For 20 crystals that contain phosphorus, the table gives the minimum direct gap and effective hole mass as calculated in PySCF at the PBE level. Before the calculations, each structure was relaxed using PBEsol. No calculation is needed for the mean atomic mass, since the formula determines it.

\begin{tabular}{lrrrr}
\hline
crystal & structure & mean atomic mass (u) & minimum direct gap (eV) & hole mass (mₑ) \\
\hline
Ga2AsP & P3m1 & 61 & 0.87 & 0.165 \\
Al8As7P & Pmm2 & 48 & 1.57 & 0.252 \\
Al6As5P & P3m1 & 47 & 2.01 & 0.268 \\
BaPCl & Cc & 68 & 0.69 & 1.104 \\
LuZnAgP2 & P3m1 & 82 & 0.86 & 0.167 \\
Ca3PH3 & Pm-3m & 22 & 2.79 & 1.735 \\
AlInAsP & Pmm2 & 62 & 1.09 & 0.186 \\
Ca3PCl3 & Pm-3m & 37 & 1.83 & 0.419 \\
Al5AsP4 & I-4 & 33 & 2.00 & 0.333 \\
Al6SbAs2P3 & C2 & 44 & 1.20 & 0.279 \\
Ba5P4 & Pnma & 90 & 1.00 & 0.619 \\
Al3SbAsP & P3m1 & 51 & 0.66 & 0.252 \\
YZnAgP2 & P3m1 & 65 & 0.78 & 0.173 \\
Al3AsP2 & Imm2 & 36 & 1.62 & 0.315 \\
GaP & zinc blende & 50 & 1.84 & 0.207 \\
Al3InAs2P2 & Pmm2 & 51 & 1.39 & 0.256 \\
AlBSbP & P3m1 & 48 & 1.28 & 0.282 \\
Ca3PF3 & Pm-3m & 30 & 2.27 & 0.481 \\
Al2AsP & P3m1 & 40 & 1.94 & 0.334 \\
Li3P & Fm-3m & 13 & 3.35 & 0.401 \\
\hline
\end{tabular}

Compared pair by pair, the crystal whose minimum direct gap is larger usually has the lower mean atomic mass. Ba5P4 and Al3SbAsP run counter to this tendency. The minimum direct gap of Ba5P4 (1.00 eV) exceeds that of Al3SbAsP (0.66 eV), whereas the mean atomic mass of Ba5P4 (90 u) is higher than that of Al3SbAsP (51 u). Of all entries, Li3P has the largest minimum direct gap (3.35 eV) and Al3SbAsP the smallest minimum direct gap (0.66 eV). Averaged over the 3 crystals that contain calcium, the minimum direct gap is 2.30 eV. For the rest it is 1.42 eV.